**Computed density and mean nearest-neighbour distance across crystals that contain antimony**

Using PBEsol in ABINIT 10.8.3, the density and mean nearest-neighbour distance were calculated for 15 crystals that contain antimony, and the results are tabulated below. Unlike the other columns, the mean atomic mass comes from the formula alone.

| crystal | structure | density (g/cm³) | mean nearest-neighbour distance (Å) | mean atomic mass (u) |
|---|---|---|---|---|
| ScPtSb | half-Heusler | 9.6 | 2.7327 | 120.6 |
| ZnNiSb | half-Heusler | 8.1 | 2.5366 | 81.9 |
| MnSb | NiAs type | 7.7 | 2.6888 | 88.3 |
| ScPdSb | half-Heusler | 7.3 | 2.7251 | 91.0 |
| GeSb2Te2Se2 | R3m | 6.6 | 2.8609 | 104.2 |
| In4SbAs3 | I-42m | 5.6 | 2.6597 | 100.7 |
| Ga3InSb4 | P3m1 | 5.6 | 2.6721 | 101.4 |
| AlGa3Sb2As2 | Pm | 5.1 | 2.4980 | 78.7 |
| AlGa2InSb3P | Pm | 5.0 | 2.5393 | 84.7 |
| AlBSb2 | P-4m2 | 5.0 | 2.4132 | 70.3 |
| Al2In2Sb3As | Cmm2 | 5.0 | 2.6138 | 90.5 |
| AlBSbAs | R3m | 4.7 | 2.2264 | 58.6 |
| Al2GaSb3 | Imm2 | 4.7 | 2.6544 | 81.5 |
| AlSb2P3 | I-4m2 | 4.1 | 2.5051 | 60.6 |
| Rb3SbBr6 | Fm-3m | 3.4 | 3.0996 | 85.8 |

Where the mean nearest-neighbour distance is larger, the mean atomic mass is mostly higher too. Compare Rb3SbBr6 with Ga3InSb4: the mean nearest-neighbour distance is 3.0996 Å against 2.6721 Å, so larger for Rb3SbBr6, while the mean atomic mass of Rb3SbBr6 is lower, 85.8 u against 101.4 u. With mean nearest-neighbour distance values of 2.7327 Å and 2.7251 Å, ScPtSb and ScPdSb are nearly matched, while their mean atomic mass values of 120.6 u and 91.0 u are not. Of all the entries, Rb3SbBr6 has the largest mean nearest-neighbour distance, at 3.0996 Å. The smallest mean nearest-neighbour distance, 2.2264 Å, is found for AlBSbAs.

Such calculations cannot confirm that all of these crystals can be made. Some have so far existed only on paper.